### A table of effective electron mass, volume per atom and minimum direct gap for crystals of space group Pnma

Consider the 6 crystals of space group Pnma in the table below, whose effective electron mass, volume per atom and minimum direct gap have been obtained from PBE calculations run in the unnamed code.

| crystal | electron mass (mₑ) | volume per atom (Å³) | minimum direct gap (eV) |
|---|---|---|---|
| Na2O | 0.3 | 13.70 | 1.783 |
| SnSO5 | 0.3 | 15.60 | 0.328 |
| HfSeO5 | 0.6 | 17.69 | 2.781 |
| SrCaSi | 0.2 | 30.39 | 0.441 |
| SrCaGe | 0.2 | 31.01 | 0.475 |
| SrCaSn | 0.2 | 35.36 | 0.332 |

Broadly speaking, the crystals with a larger effective electron mass are those with a smaller volume per atom, though the link is a tendency rather than a rule. One exception is HfSeO5 compared with Na2O. Its effective electron mass of 0.6 mₑ exceeds the 0.3 mₑ of Na2O, while its volume per atom of 17.69 Å³ is larger than the 13.70 Å³ of Na2O. The volume per atom increases steadily through the series SrCaSi 30.39 Å³, SrCaGe 31.01 Å³, SrCaSn 35.36 Å³, in which one element descends its group of the periodic table. Taking the 3 crystals that contain calcium as one group, we find a mean volume per atom of 32.25 Å³, and for all other crystals 15.66 Å³.